# The volume per atom and density of crystals of space group R-3m that contain carbon

None of the numbers below were measured. The volume per atom and density of these 14 crystals of space group R-3m that contain carbon were calculated with PBE in VASP. The mean atomic mass is simply worked out from the formula, not calculated like the other properties.

| crystal | volume per atom (Å³) | density (g/cm³) | mean atomic mass (u) |
|---|---|---|---|
| SiC2 | 8.94 | 3.23 | 17 |
| HfC5 | 9.43 | 7.00 | 40 |
| NbC2 | 10.15 | 6.38 | 39 |
| TiC | 10.17 | 4.89 | 30 |
| Si2C3 | 10.43 | 2.94 | 18 |
| SiC | 11.09 | 3.00 | 20 |
| Rh2C | 11.90 | 10.13 | 73 |
| Ir2C | 12.40 | 17.70 | 132 |
| SnC2 | 13.65 | 5.79 | 48 |
| Ta2C | 14.07 | 14.71 | 125 |
| Ta2C3 | 14.07 | 9.39 | 80 |
| Hf4C | 19.14 | 12.60 | 145 |
| Y2C | 23.03 | 4.56 | 63 |
| Cs3C | 52.41 | 3.25 | 103 |

No crystal in the table exceeds the density of Ir2C, at 17.70 g/cm³, and none falls below that of Si2C3, at 2.94 g/cm³. Look down the table and a trend appears: crystals whose mean atomic mass is higher usually have a density that is higher.

Not every crystal fits. Cs3C has a mean atomic mass of 103 u and HfC5 one of 40 u, so the mean atomic mass of Cs3C is higher. Yet the density of Cs3C is lower: 3.25 g/cm³ against 7.00 g/cm³. At first glance Cs3C should be the denser crystal, since its atoms are heavier than those of HfC5. But each atom also has more space, 52.41 Å³ compared with 9.43 Å³. Because density is mean atomic mass over volume per atom, that larger volume is what puts Cs3C behind. Among the 3 crystals that contain silicon, the mean density is 3.06 g/cm³. The remaining crystals average 8.76 g/cm³.